# Data for crystals of space group Imm2: calculated density of states near the Fermi level and net spin moment per atom

The following data cover 11 crystals of space group Imm2. For each, the table gives the density of states near the Fermi level and net spin moment per atom, calculated with PBEsol in the unnamed code.

```
crystal     DOS within 0.2 eV of the Fermi level (states/eV per atom)  net moment per atom (μB)
NbVO4                                                            0.24                     0.327
VSi4C5                                                           0.31                     0.098
Hf2Ti2CrN5                                                       0.40                     0.227
SrHfTi2O6                                                        0.41                     0.200
KYCrO3                                                           0.42                     0.514
CuSiO3                                                           0.43                     0.177
TiSi2SnC2                                                        0.50                     0.175
Hf2Ti2VN5                                                        0.51                     0.035
FeCoTe2                                                          0.89                     0.382
Fe3CoNi3                                                         1.02                     1.565
CrPd3Rh5                                                         1.14                     0.022
```

No clear connection between the net spin moment per atom and the density of states near the Fermi level can be seen in these data. Of the crystals listed, Fe3CoNi3 has the largest net spin moment per atom, at 1.565 μB, and CrPd3Rh5 has the smallest net spin moment per atom, at 0.022 μB.